### Calculated density of states near the Fermi level, surface energy and work function for films with (001) faces

Here I have collected density of states near the Fermi level, surface energy and work function for 11 films with (001) faces. All values were calculated with LDA, using SIESTA 5.4.2.

```
crystal       crystal structure    film  DOS within 0.2 eV of the Fermi level (states/eV per atom)  surface energy (J/m²)  work function (eV)
Al5Co2(001)                C2/m   5.9 Å                                                      0.620                    1.8               4.240
Ru(001)                     fcc   7.5 Å                                                      1.385                    3.7               5.034
TaC(001)              rock salt  17.9 Å                                                      0.318                    2.1               3.813
LiZn(001)                 Fd-3m   8.9 Å                                                      0.378                    1.3               2.886
Ba2IrO4(001)             I4/mmm   6.5 Å                                                      0.490                    0.7               1.890
Al2Ni(001)                 Immm   4.0 Å                                                      0.723                    1.8               4.025
TaW2(001)                  Fmmm   6.7 Å                                                      0.930                    3.9               4.775
WMo2(001)                  Fmmm   6.7 Å                                                      0.956                    3.5               4.661
Ti2NbN3(001)             I4/mmm  12.8 Å                                                      0.524                    2.0               3.329
Ta2VC3(001)                Immm   9.1 Å                                                      0.548                    4.1               3.869
MnAu2(001)               I4/mmm   8.7 Å                                                      0.642                    2.2               4.873
```

There is a tendency for density of states near the Fermi level and work function to go up together, with some exceptions. Ba2IrO4(001) and TaC(001) go against this tendency. Ba2IrO4(001) has the higher density of states near the Fermi level (0.490 states/eV per atom against 0.318 states/eV per atom), yet its work function is smaller (1.890 eV against 3.813 eV).

WMo2(001) and MnAu2(001) form another exception: WMo2(001) has the higher density of states near the Fermi level (0.956 states/eV per atom against 0.642 states/eV per atom), yet its work function, 4.661 eV, is smaller than the 4.873 eV of MnAu2(001). The work function is largest for Ru(001), with 5.034 eV, and smallest for Ba2IrO4(001), with 1.890 eV.